# Computed values for crystals that contain magnesium: effective hole mass and c-axis lattice thermal conductivity at 300 K

Here is what I got for 17 crystals that contain magnesium. The table lists their effective hole mass and c-axis lattice thermal conductivity at 300 K, all calculated with r2SCAN in VASP. Calculations of this kind don't tell you whether all of these crystals can actually be made, and some of them exist only on paper.

```
crystal    structure  hole mass (mₑ)  c-axis lattice thermal conductivity at 300 K (W/(m K))
MgSiO3           R3c             1.8                                                    21.1
MgCN2           R-3m             1.2                                                    30.7
Mg3Zn2O5        R-3m             1.1                                                     7.1
MgAl2Se4       I-42m             1.1                                                     7.8
Mg4ZnO5       I4/mmm             0.8                                                    16.2
Mg2SeS          P3m1             0.8                                                    15.3
MgZnO2        P4/mmm             0.8                                                     9.9
MgGa2Se4       I-42m             0.7                                                     6.1
Cs2Mg2SbP       P4mm             0.6                                                     0.6
Rb2Mg2SbP       P4mm             0.6                                                     0.9
MgTe        wurtzite             0.5                                                    18.3
MgZnHgS3        P3m1             0.4                                                     1.1
CaMg2AsP        P3m1             0.4                                                     5.0
SrMg2AsP        P3m1             0.3                                                     5.6
MgCd2Te3        P3m1             0.3                                                     4.7
MgHgTe2        I-42d             0.3                                                     1.0
MgHgTe2         P3m1             0.2                                                     1.6
```

In general, the effective hole mass and the c-axis lattice thermal conductivity at 300 K go up together here. Where the effective hole mass is larger, the c-axis lattice thermal conductivity at 300 K tends to be higher too. One case that doesn't fit is Cs2Mg2SbP compared with SrMg2AsP. The effective hole mass of Cs2Mg2SbP is 0.6 mₑ and that of SrMg2AsP is 0.3 mₑ, but the c-axis lattice thermal conductivity at 300 K of Cs2Mg2SbP (0.6 W/(m K)) is lower than the 5.6 W/(m K) of SrMg2AsP. The mean c-axis lattice thermal conductivity at 300 K is 1.2 W/(m K) among the 3 crystals that contain mercury, against 10.7 W/(m K) among those that don't.